### The distance to the site's neighbours and maximum gap near the Fermi level of point defects in crystals that contain caesium

The table below lists the distance to the site's neighbours and maximum gap near the Fermi level of 19 point defects in crystals that contain caesium, all calculated with PBEsol in VASP 6.6.1.

```
crystal	crystal structure	defect	mean distance to neighbours (Å)	max. gap near the Fermi level (eV)
Cs2Hg3S4	Ibam	25% Ba	3.229	1.378
Cs2SiAs2	Ibam	12.5% Sn	2.631	0.602
CsCuO2	Cmcm	25% Zn	1.904	0.988
Cs2PtF6	P-3m1	25% Sr	2.975	1.777
Cs2PbO3	Cmc2_1	Sb-doped, cell of 36 atoms	1.987	1.436
Cs2LiYCl6	Fm-3m	Tl-doped, cell of 40 atoms	3.610	4.838
CsRbInAgBr6	F-43m	Mg-doped, cell of 40 atoms	2.655	0.401
Cs6BrCl5	Cmmm	10% Se	3.621	3.774
CsRbSnI6	F-43m	Hf-doped, cell of 36 atoms	2.826	0.924
CsRbMnF6	F-43m	Ga-doped, cell of 36 atoms	1.914	2.237
CsRbCl2	P4/mmm	Se-doped, cell of 32 atoms	3.522	3.461
CsClO3	P2_1/m	25% Se	1.677	4.520
CsHF2	I4/mcm	S-doped, cell of 32 atoms	1.633	3.941
CsNiCl3	P6_3/mmc	16.7% Cu	2.424	0.893
CsIO3	R3m	14.3% Si, −1.6% biaxial strain in the (0001) plane	1.585	3.015
CsBC7	Amm2	14.3% P	1.700	0.309
CsBr	CsCl type	Te-doped, cell of 32 atoms	3.775	3.265
CsAgO	I4/mmm	25% Pb	2.197	1.176
Cs2InAgCl6	Fm-3m	Hg-doped, cell of 40 atoms	2.696	0.548
```

Of the crystals listed, Tl-doped Cs2LiYCl6 has the largest maximum gap near the Fermi level (4.838 eV), while the smallest maximum gap near the Fermi level belongs to CsBC7 with 14.3% P (0.309 eV). Here the maximum gap near the Fermi level varies without any evident dependence on the distance to the site's neighbours. Although the distance to the site's neighbours of CsClO3 with 25% Se (1.677 Å) is close to that of CsBC7 with 14.3% P (1.700 Å), the maximum gap near the Fermi level is 4.520 eV for the one and 0.309 eV for the other. Taking the 3 crystals that contain silver as one group, their mean maximum gap near the Fermi level comes to 0.708 eV, against 2.335 eV for all other crystals in the table.